### Worked example with films with (100) faces and their minimum direct gap, ionisation energy and electron affinity

We calculated the minimum direct gap, ionisation energy and electron affinity for 10 films with (100) faces and collected the results in the table below. The method was LDA, and the program was CP2K. The structures used here came from an earlier relaxation with PBE.

```json
[
  {"crystal": "Ge3SnPb2(100)", "crystal structure": "I-4m2", "film": "4.5 Å", "minimum direct gap (eV)": 0.560, "ionisation energy (eV)": 4.6, "electron affinity (eV)": 4.18},
  {"crystal": "Ga2In3As5(100)", "crystal structure": "I-4m2", "film": "6.4 Å", "minimum direct gap (eV)": 0.626, "ionisation energy (eV)": 5.0, "electron affinity (eV)": 4.64},
  {"crystal": "SiGe6(100)", "crystal structure": "C2/m", "film": "16.3 Å, H-capped", "minimum direct gap (eV)": 0.754, "ionisation energy (eV)": 4.2, "electron affinity (eV)": 3.69},
  {"crystal": "GaAlAs2(100)", "crystal structure": "C2", "film": "14.2 Å", "minimum direct gap (eV)": 0.868, "ionisation energy (eV)": 5.2, "electron affinity (eV)": 4.30},
  {"crystal": "Si2Ge3Sn(100)", "crystal structure": "I-4m2", "film": "6.1 Å, H-capped", "minimum direct gap (eV)": 1.081, "ionisation energy (eV)": 4.4, "electron affinity (eV)": 3.30},
  {"crystal": "TiGeO4(100)", "crystal structure": "Cmmm", "film": "13.0 Å", "minimum direct gap (eV)": 1.435, "ionisation energy (eV)": 7.9, "electron affinity (eV)": 6.49},
  {"crystal": "TiO2(100)", "crystal structure": "P4_2/mnm", "film": "11.6 Å", "minimum direct gap (eV)": 1.901, "ionisation energy (eV)": 7.9, "electron affinity (eV)": 6.01},
  {"crystal": "Zn4CdSe5(100)", "crystal structure": "I-4m2", "film": "4.1 Å", "minimum direct gap (eV)": 2.123, "ionisation energy (eV)": 5.8, "electron affinity (eV)": 3.69},
  {"crystal": "Al2O3(100)", "crystal structure": "Pbcn", "film": "10.6 Å", "minimum direct gap (eV)": 3.974, "ionisation energy (eV)": 6.4, "electron affinity (eV)": 2.44},
  {"crystal": "CO2(100)", "crystal structure": "P4_12_12", "film": "6.1 Å", "minimum direct gap (eV)": 4.943, "ionisation energy (eV)": 9.7, "electron affinity (eV)": 4.78}
]
```

As a rule, a higher ionisation energy went along with a larger minimum direct gap in this table. The rule was a tendency, and it had exceptions. The trend did not hold for every pair. Ge3SnPb2(100) had the higher ionisation energy (4.6 eV against 4.2 eV), yet its minimum direct gap (0.560 eV) was smaller than that of SiGe6(100) (0.754 eV). A second case that broke the pattern involved Ga2In3As5(100) and Si2Ge3Sn(100). For Ga2In3As5(100) we obtained an ionisation energy of 5.0 eV and a minimum direct gap of 0.626 eV, and for Si2Ge3Sn(100) an ionisation energy of 4.4 eV and a minimum direct gap of 1.081 eV. So Ga2In3As5(100) had the higher ionisation energy, but its minimum direct gap was smaller. The largest minimum direct gap in the table belonged to CO2(100), with 4.943 eV, and the smallest to Ge3SnPb2(100), with 0.560 eV. Averaged over the 4 crystals that contain oxygen, the minimum direct gap was 3.063 eV. Averaged over the others, it was 1.002 eV.